For 10 films that contain copper, the surface energy and mean nearest-neighbour distance were calculated with MACE-MPA-0 using MACE, and the results are collected below.

| crystal | crystal structure | film | surface energy (J/m²) | mean nearest-neighbour distance (Å) |
|---|---|---|---|---|
| Cu3AuSn4(10-10) | P-3m1 | 3.6 Å | 0.499 | 2.6180 |
| In4CuAg(100) | I422 | 10.3 Å | 0.490 | 2.7893 |
| Al4CuRu(11-20) | R-3m | 8.2 Å | 1.148 | 2.4815 |
| ZnCu3(110) | Pmmm | 4.2 Å | 1.015 | 2.5537 |
| CuAgGeSe3(010) | Cm | 6.2 Å | 0.266 | 2.4117 |
| Al3Cu4AgPt2(010) | Cm | 4.2 Å | 1.092 | 2.5059 |
| AlCuRu2(100) | Pmn2_1 | 8.6 Å | 1.669 | 2.5706 |
| CuPt(11-20) | R-3m | 8.2 Å | 1.871 | 2.6046 |
| AlInCu2O4(11-20) | P-3m1 | 4.7 Å | 0.892 | 1.8769 |
| Ni2CuSn(001) | Cmcm | 8.6 Å | 1.170 | 2.5608 |

Knowing the mean nearest-neighbour distance of a crystal in this table tells you little about its surface energy. In4CuAg(100) has the largest mean nearest-neighbour distance in the table, at 2.7893 Å, and AlInCu2O4(11-20) the smallest, at 1.8769 Å. ZnCu3(110) and AlCuRu2(100) have nearly the same mean nearest-neighbour distance (2.5537 Å and 2.5706 Å) but clearly different surface energies (1.015 J/m² and 1.669 J/m²).